The following table holds calculated minimum optical phonon frequency, bulk modulus and mean nearest-neighbour distance for 19 crystals of space group Cm. We run all calculations with MACE-MPA-0 in MACE 0.3.16.

```
crystal	min. optical phonon at Γ (cm⁻¹)	bulk modulus (GPa)	mean nearest-neighbour distance (Å)
Zr3GeSn2	51.2	100.2	2.812
Si3Sn3Pb4	18.0	39.5	2.638
NbMo2Si5Ge	162.3	209.1	2.609
Ga3Sn	45.0	42.4	2.598
AlGa3Sb3As	48.1	50.8	2.588
GaCd2CuSe4	35.7	43.8	2.508
Mg5SeS4	70.6	54.4	2.483
Si5GePb2	43.3	49.9	2.480
TaCrWAsP2	79.4	184.3	2.446
Al4Ni3	104.5	110.2	2.446
Zn4TeS3	55.8	58.8	2.403
Si5Sn2C	62.9	66.1	2.171
Ta3W3C5	73.4	276.1	2.098
KZrTiBiO6	78.3	61.6	2.032
Lu2TiNbO7	82.6	98.0	1.960
Sc2TiSnO7	86.5	123.9	1.927
Al3Ga2AsN6	80.8	139.2	1.911
TaVH	170.6	186.1	1.849
Sc2TiSiO7	137.1	137.5	1.792
```

Of all crystals in the table, Ta3W3C5 has the highest bulk modulus (276.1 GPa) and Si3Sn3Pb4 the lowest (39.5 GPa). Crystals with a higher minimum optical phonon frequency mostly have a higher bulk modulus as well. The tendency does not hold for Al4Ni3 and Ta3W3C5. With 104.5 cm⁻¹ against 73.4 cm⁻¹, Al4Ni3 has the higher minimum optical phonon frequency, yet its bulk modulus (110.2 GPa) is lower than that of Ta3W3C5 (276.1 GPa). On average, the bulk modulus comes to 215.5 GPa for the 3 crystals that contain tantalum and to 86.6 GPa for the rest. A nearly equal minimum optical phonon frequency (79.4 cm⁻¹ for TaCrWAsP2, 78.3 cm⁻¹ for KZrTiBiO6) does not bring a similar bulk modulus here, since the values are 184.3 GPa and 61.6 GPa.